## Calculated c/a ratio and shortest interatomic distance for crystals that contain boron

Scope: 10 crystals that contain boron. Quantities: c/a ratio and shortest interatomic distance. All were calculated with PBEsol in the unnamed code.

| crystal | structure | c/a | shortest distance (Å) |
|---|---|---|---|
| AlB2 | P6/mmm | 1.089 | 1.73 |
| YCo3B2 | P6/mmm | 0.602 | 2.06 |
| MgB2 | P6/mmm | 1.143 | 1.77 |
| YB2C2 | P4_2/mmc | 1.870 | 1.42 |
| TiB2 | P6/mmm | 1.056 | 1.74 |
| WB2 | P6_3/mmc | 4.637 | 1.73 |
| HfB2 | P6/mmm | 1.101 | 1.81 |
| LaRh3B2 | P6/mmm | 0.574 | 2.21 |
| BN | P6_3/mmc | 2.564 | 1.44 |
| ZrB2 | P6/mmm | 1.111 | 1.82 |

The trend is negative. Crystals whose c/a ratio is larger usually show a smaller shortest interatomic distance. An exception: ZrB2 has a larger c/a ratio than TiB2 (1.111, 1.056), but a larger shortest interatomic distance (1.82 Å, 1.74 Å).